For 11 films that contain bismuth, the table reports the ionisation energy, band gap and electron affinity, computed at the LAK level in VASP. The crystal structures were relaxed beforehand with PBE.

```
crystal              crystal structure    film  ionisation energy (eV)  band gap (eV)  electron affinity (eV)
BiSb(11-20)                        R3m   4.5 Å                    4.44          0.148                    4.29
In2BiSb(11-20)                     R3m   9.5 Å                    4.47          0.605                    3.86
TlBiSe2(11-20)                    R-3m  10.8 Å                    4.58          0.402                    4.18
NaBiO2(001)                       C2/c   9.6 Å                    4.72          2.354                    2.36
NaBiTeSe(11-20)                    R3m   6.5 Å                    4.78          0.825                    3.96
Al2BiAs(11-20)                    P3m1   8.6 Å                    4.80          1.315                    3.48
Al3Ga3Bi2SbAs3(010)                 Cm   6.4 Å                    4.92          0.438                    4.48
NaBiSeS(11-20)                     R3m   8.3 Å                    5.10          2.104                    2.99
Bi2SeO2(101)                    I4/mmm   3.7 Å                    5.28          2.014                    3.26
Bi2Se3(001)                       Pnma  22.9 Å                    5.66          1.431                    4.23
LaBiS3(11-20)                     P3m1   4.6 Å                    5.76          1.975                    3.79
```

Al3Ga3Bi2SbAs3(010) shows the largest electron affinity in the set, 4.48 eV, while NaBiO2(001) shows the smallest, 2.36 eV. Across the table, the electron affinity mostly falls as the band gap rises, though not in every case. The tendency does not hold for Bi2Se3(001) and In2BiSb(11-20). Although the band gap of Bi2Se3(001) is larger (1.431 eV compared with 0.605 eV), its electron affinity, 4.23 eV, is larger than that of In2BiSb(11-20), 3.86 eV.